**Films that contain magnesium: minimum direct gap, electron affinity, ionisation energy and surface energy**

This table holds calculated minimum direct gap, electron affinity, ionisation energy and surface energy of 11 films that contain magnesium. Method: PBE, program: VASP.

```json
[
  {"crystal": "MgSiN2(010)", "crystal structure": "Pna2_1", "film": "9.7 Å", "minimum direct gap (eV)": 3.1, "electron affinity (eV)": 2.604, "ionisation energy (eV)": 5.48, "surface energy (J/m²)": 1.927},
  {"crystal": "MgGeN2(010)", "crystal structure": "Pna2_1", "film": "16.6 Å", "minimum direct gap (eV)": 2.2, "electron affinity (eV)": 3.337, "ionisation energy (eV)": 5.48, "surface energy (J/m²)": 1.624},
  {"crystal": "SrMg2N2(11-20)", "crystal structure": "P-3m1", "film": "3.6 Å", "minimum direct gap (eV)": 0.5, "electron affinity (eV)": 2.638, "ionisation energy (eV)": 3.13, "surface energy (J/m²)": 1.168},
  {"crystal": "MgSiO3(0001)", "crystal structure": "R-3", "film": "18.3 Å", "minimum direct gap (eV)": 4.2, "electron affinity (eV)": 1.050, "ionisation energy (eV)": 5.14, "surface energy (J/m²)": 0.983},
  {"crystal": "MgCd2O3(11-20)", "crystal structure": "P3m1", "film": "8.7 Å", "minimum direct gap (eV)": 1.0, "electron affinity (eV)": 4.572, "ionisation energy (eV)": 5.49, "surface energy (J/m²)": 0.739},
  {"crystal": "MgBeO2(11-20)", "crystal structure": "P3m1", "film": "6.1 Å", "minimum direct gap (eV)": 3.5, "electron affinity (eV)": 2.107, "ionisation energy (eV)": 5.60, "surface energy (J/m²)": 0.555},
  {"crystal": "MgSiAs2(010)", "crystal structure": "Pna2_1", "film": "12.6 Å", "minimum direct gap (eV)": 1.5, "electron affinity (eV)": 3.962, "ionisation energy (eV)": 5.31, "surface energy (J/m²)": 0.497},
  {"crystal": "MgZn2SeS2(100)", "crystal structure": "I-4m2", "film": "8.0 Å", "minimum direct gap (eV)": 2.3, "electron affinity (eV)": 3.687, "ionisation energy (eV)": 5.99, "surface energy (J/m²)": 0.409},
  {"crystal": "MgZn3Te2S2(11-20)", "crystal structure": "P3m1", "film": "6.3 Å", "minimum direct gap (eV)": 2.1, "electron affinity (eV)": 3.410, "ionisation energy (eV)": 5.51, "surface energy (J/m²)": 0.281},
  {"crystal": "CsMgCl3(11-20)", "crystal structure": "P6_3/mmc", "film": "14.9 Å", "minimum direct gap (eV)": 4.7, "electron affinity (eV)": 2.081, "ionisation energy (eV)": 6.77, "surface energy (J/m²)": 0.141},
  {"crystal": "Mg3Br4F2(100)", "crystal structure": "I4/mmm", "film": "7.8 Å", "minimum direct gap (eV)": 3.9, "electron affinity (eV)": 3.472, "ionisation energy (eV)": 7.34, "surface energy (J/m²)": 0.074}
]
```

The ionisation energy and the surface energy tend to move in opposite directions: a higher ionisation energy mostly comes with a lower surface energy. An exception: MgSiN2(010) has a higher ionisation energy than MgSiO3(0001) (5.48 eV against 5.14 eV), while its surface energy is higher (1.927 J/m² against 0.983 J/m²). With almost equal ionisation energy (5.48 eV and 5.51 eV), MgSiN2(010) and MgZn3Te2S2(11-20) still differ in surface energy, at 1.927 J/m² and 0.281 J/m².